Change in volume per atom and substitution energy calculated for point defects in crystals that contain niobium

I calculated the change in volume per atom and substitution energy of 11 point defects in crystals that contain niobium with MACE-MPA-0, using MACE 0.3.16, and collected the results in the following table.

| crystal | crystal structure | defect | change in volume (%) | substitution energy (eV) |
|---|---|---|---|---|
| Nb4CN2 | I-4m2 | O-doped, cell of 35 atoms | 0.0 | -0.75 |
| Nb3Bi | Pm-3n | Cd-doped, cell of 32 atoms | 0.0 | 0.69 |
| TiNbCo4 | F-43m | Ru-doped, cell of 24 atoms | 1.5 | 0.07 |
| HfTa4NbC6 | P2/m | O-doped, cell of 24 atoms | 0.3 | -1.95 |
| TaNbC2 | R-3m | Sc-doped, cell of 28 atoms | 0.4 | -1.08 |
| TiNbB2 | Amm2 | Ta-doped, cell of 28 atoms | 0.5 | 0.08 |
| TaNbP2 | Imm2 | Ti-doped, cell of 36 atoms | -0.1 | -0.54 |
| Ba2LaNbO6 | C2/m | Sr-doped, cell of 40 atoms | 0.0 | 2.65 |
| Na2Nb4O11 | C2/m | Cu-doped, cell of 34 atoms | -0.2 | 3.28 |
| Nb3Pb | Pm-3n | Sb-doped, cell of 32 atoms | -0.3 | -1.69 |
| Nb3Ga | Pm-3n | W-doped, cell of 32 atoms | -0.4 | 0.07 |

Cu-doped Na2Nb4O11 had the highest substitution energy of all the crystals, 3.28 eV, whereas the substitution energy of O-doped HfTa4NbC6 was the lowest, -1.95 eV. The substitution energy and the change in volume per atom did not appear to be related in any clear way. The 3 crystals that contain carbon had a mean substitution energy of -1.26 eV, while the mean for the remaining crystals was 0.58 eV. All defects were treated as neutral. Their energies referred to atoms exchanged with the pure elements.